# Table of density of states near the Fermi level, minimum optical phonon frequency and mean nearest-neighbour distance for crystals that contain tellurium

The table below lists the density of states near the Fermi level, minimum optical phonon frequency and mean nearest-neighbour distance of 14 crystals that contain tellurium, all calculated with LDA in CP2K 2026.2.

| crystal | DOS within 0.2 eV of the Fermi level (states/eV per atom) | min. optical phonon at Γ (cm⁻¹) | mean nearest-neighbour distance (Å) |
|---|---|---|---|
| InTlTe3 (R3m) | 0.48 | 41.4 | 2.9774 |
| SbAs2Te2S (P-3m1) | 0.47 | 45.1 | 2.8302 |
| TiTe2 (CdI2 type) | 0.46 | 103.4 | 2.7288 |
| CuHgTeS (P3m1) | 0.42 | 35.9 | 2.3557 |
| CdHgTeSe (P4/mmm) | 0.37 | 22.3 | 2.9008 |
| Al2TeS (P4/mmm) | 0.34 | −186.2 | 2.7325 |
| ScInGeTe4 (R3m) | 0.33 | 21.8 | 2.8334 |
| GaInGe2Te5 (R3m) | 0.27 | 27.5 | 2.8226 |
| SnSb2Te2Se2 (R-3m) | 0.26 | 37.2 | 2.9416 |
| Cu2HgPbTe4 (I-42m) | 0.22 | 38.6 | 2.6160 |
| Zn2Sn2TeSe3 (P4/mmm) | 0.22 | −73.9 | 2.8192 |
| Cd3SnTeSe3 (P4mm) | 0.20 | 30.4 | 2.7925 |
| CdSnTeSe (Pm) | 0.18 | 31.0 | 2.8481 |
| Sc2Te2Se (R-3m) | 0.14 | 60.2 | 2.7833 |

Sorting by density of states near the Fermi level tells little about minimum optical phonon frequency. The two look unrelated in this set. 6 of the crystals contain selenium. Their density of states near the Fermi level averages 0.23 states/eV per atom, while the others come to 0.37 states/eV per atom. The density of states near the Fermi level runs from 0.14 states/eV per atom for Sc2Te2Se up to 0.48 states/eV per atom for InTlTe3. Reading the table: any negative frequency is really an imaginary frequency, and it tells us the structure isn't stable in this arrangement.